Each row of the table is one of 15 sodium-doped crystals. The columns give the density of states near the Fermi level and distance to the site's neighbours. All entries were obtained with PBE in VASP.

```
crystal    crystal structure                      defect  DOS within 0.4 eV of the Fermi level (states/eV per atom)  mean distance to neighbours (Å)
Zr2HfN3                 Pmmn  Na-doped, cell of 24 atoms                                                       0.27                            2.357
HfTi2C3                P-3m1  Na-doped, cell of 24 atoms                                                       0.28                            2.371
ZrTiC2                  R-3m  Na-doped, cell of 28 atoms                                                       0.29                            2.421
ZrHfN2                P4/mmm  Na-doped, cell of 32 atoms                                                       0.30                            2.351
HfTiBN                   R3m  Na-doped, cell of 28 atoms                                                       0.31                            2.374
Li2FeCoP2              P-4m2  Na-doped, cell of 24 atoms                                                       0.33                            2.821
ZrHfTiN3                P3m1  Na-doped, cell of 24 atoms                                                       0.33                            2.330
KAu4Sn2               I4/mcm  Na-doped, cell of 28 atoms                                                       0.34                            3.397
ZrHfTi2N4               P2/m  Na-doped, cell of 32 atoms                                                       0.37                            2.304
CaPt2            cubic Laves  Na-doped, cell of 24 atoms                                                       0.56                            3.215
BaTi2As2O             P4/mmm  Na-doped, cell of 24 atoms                                                       0.59                            3.833
ZrFePdSi2              I-4m2  Na-doped, cell of 25 atoms                                                       0.60                            3.080
Ca4AlBi                 P4mm  Na-doped, cell of 24 atoms                                                       0.62                            3.553
SrCa3Mg8                P3m1  Na-doped, cell of 36 atoms                                                       0.68                            3.737
ZrNi2            cubic Laves  Na-doped, cell of 24 atoms                                                       0.96                            2.926
```

No crystal in the table exceeds the distance to the site's neighbours of Na-doped BaTi2As2O, which is 3.833 Å. None falls below that of Na-doped ZrHfTi2N4, which is 2.304 Å. The density of states near the Fermi level and the distance to the site's neighbours tend to rise together. This holds for most, though not necessarily all, entries. Na-doped ZrHfTi2N4 does not fit this pattern when set beside Na-doped ZrTiC2. Its density of states near the Fermi level is higher, 0.37 states/eV per atom against 0.29 states/eV per atom. Its distance to the site's neighbours is smaller, 2.304 Å against 2.421 Å. Taken together, the 6 crystals that contain hafnium average 2.348 Å in distance to the site's neighbours. The remaining crystals average 3.220 Å.